**Density and mean nearest-neighbour distance of crystals of space group Pmm2**

The density and mean nearest-neighbour distance in this table were calculated for 13 crystals of space group Pmm2 with PET-OMat-S. The calculations were run in UPET. Unlike the other columns, the mean atomic mass comes from the formula alone and not from the calculations. Some of the crystals here exist only on paper, and calculations of this kind cannot show whether all of them can be made.

| crystal | density (g/cm³) | mean atomic mass (u) | mean nearest-neighbour distance (Å) |
|---|---|---|---|
| Ta3Al3Ru2 | 10.83 | 103 | 2.674 |
| HfTiPb2S6 | 5.41 | 83 | 2.453 |
| Co2NiIr | 12.84 | 92 | 2.526 |
| HfNbPb2S6 | 5.69 | 88 | 2.484 |
| Fe2Co3Ni | 8.64 | 58 | 2.490 |
| CoPtSi2 | 9.85 | 78 | 2.358 |
| AlGaSbN | 5.08 | 58 | 2.154 |
| ZrSiSnC | 5.51 | 63 | 2.190 |
| Cu3Ag3Bi2 | 10.17 | 117 | 2.739 |
| TiNi3Ir3W | 15.27 | 123 | 2.624 |
| CoCu2RhIr2 | 14.25 | 112 | 2.578 |
| K2InTlSe2O2 | 4.40 | 73 | 2.423 |
| Zn3HgTe2Se2 | 5.95 | 101 | 2.587 |

Taken as a whole, the table shows a tendency for the mean atomic mass to be higher in crystals whose mean nearest-neighbour distance is larger. Fe2Co3Ni goes against this trend. Its mean nearest-neighbour distance is larger than that of CoPtSi2, 2.490 Å against 2.358 Å. Yet its mean atomic mass is lower, 58 u against 78 u. Of all entries, AlGaSbN has the smallest mean nearest-neighbour distance at 2.154 Å, and Cu3Ag3Bi2 the largest at 2.739 Å.